# Computed Young's modulus and mean nearest-neighbour distance of crystals of space group C2/m that contain platinum

Below are the Young's modulus and mean nearest-neighbour distance of 8 crystals of space group C2/m that contain platinum. None of these numbers are measured. They come from EAM calculations done in LAMMPS. Keep in mind that the average atomic mass is simply worked out from the formula and involves no calculation of the crystal.

```
crystal	mean atomic mass (u)	Young's modulus (GPa)	mean nearest-neighbour distance (Å)
Co2Ni4Pt3	104.21	157.9	2.529
CoNi6Pt7	126.90	159.7	2.590
Fe4NiPd2Pt	86.25	138.8	2.595
Fe2PdPt	103.30	146.6	2.608
FeCo6Pt7	126.79	178.0	2.612
Al2Cu2Pt	75.23	104.3	2.631
Cu2AgPt	107.51	112.4	2.636
Pd2Pt3	159.62	181.5	2.744
```

- On the whole, the mean atomic mass rises along with the Young's modulus: where the Young's modulus is higher, the mean atomic mass is usually higher too.
- Fe2PdPt and Cu2AgPt are a case where the trend breaks. Although Fe2PdPt has the higher Young's modulus, at 146.6 GPa versus 112.4 GPa, its mean atomic mass is lower, at 103.30 u versus 107.51 u.
- Splitting the table helps here: the 3 crystals that contain cobalt average 165.2 GPa in Young's modulus, the others 136.7 GPa.